## Calculated Fermi velocity, density of states near the Fermi level and volume per atom of crystals that contain silicon

We calculated the Fermi velocity, density of states near the Fermi level and volume per atom of 7 crystals that contain silicon with PBE+rVV10L, using VASP 6.6.1, and collected the results in the table below.

| crystal | mean Fermi velocity (×10⁵ m/s) | DOS within 0.2 eV of the Fermi level (states/eV per atom) | volume per atom (Å³) |
|---|---|---|---|
| VWSi (half-Heusler) | 3.203 | 0.8 | 17.04 |
| VMoSi (half-Heusler) | 3.454 | 0.7 | 16.79 |
| TiSi (Cmmm) | 4.332 | 0.6 | 14.51 |
| NbSi2 (P6/mmm) | 7.580 | 0.5 | 14.88 |
| CoSi2 (fluorite) | 7.418 | 0.3 | 12.75 |
| CaAlSi (P-6m2) | 6.538 | 0.3 | 22.13 |
| WSiGe (I4mm) | 4.863 | 0.2 | 14.47 |

Of all entries, NbSi2 has the highest Fermi velocity (7.580 ×10⁵ m/s) and VWSi the lowest Fermi velocity (3.203 ×10⁵ m/s). Where the Fermi velocity is higher, the density of states near the Fermi level is usually lower. NbSi2 and WSiGe are an exception. NbSi2 has a higher Fermi velocity than WSiGe (7.580 ×10⁵ m/s and 4.863 ×10⁵ m/s), but a higher density of states near the Fermi level (0.5 states/eV per atom and 0.2 states/eV per atom).